### Computed ionisation energy and minimum direct gap across a set of films that contain aluminium

This table reports the ionisation energy and minimum direct gap of 6 films that contain aluminium, calculated with PBE+D3(BJ) using SIESTA. For every crystal, the structure entering these calculations had first been relaxed with LDA.

| crystal | crystal structure | film | ionisation energy (eV) | minimum direct gap (eV) |
|---|---|---|---|---|
| Al3GaSbAs3(010) | Cm | 10.2 Å | 4.95 | 1.0 |
| Al3In2As3P2(11-20) | R3m | 8.1 Å | 5.20 | 1.5 |
| AlAs(10-10) | wurtzite | 10.3 Å | 5.25 | 1.8 |
| AlB3As2P2(11-20) | R3m | 3.4 Å | 5.44 | 1.6 |
| AlP(10-10) | wurtzite | 10.0 Å | 5.56 | 2.0 |
| AlGaO3(11-20) | R3c | 4.9 Å | 6.72 | 2.2 |

In most cases, a larger minimum direct gap goes together with a higher ionisation energy. This does not hold for AlAs(10-10) compared with AlB3As2P2(11-20). With a larger minimum direct gap, 1.8 eV versus 1.6 eV, AlAs(10-10) nonetheless has a lower ionisation energy, 5.25 eV versus 5.44 eV.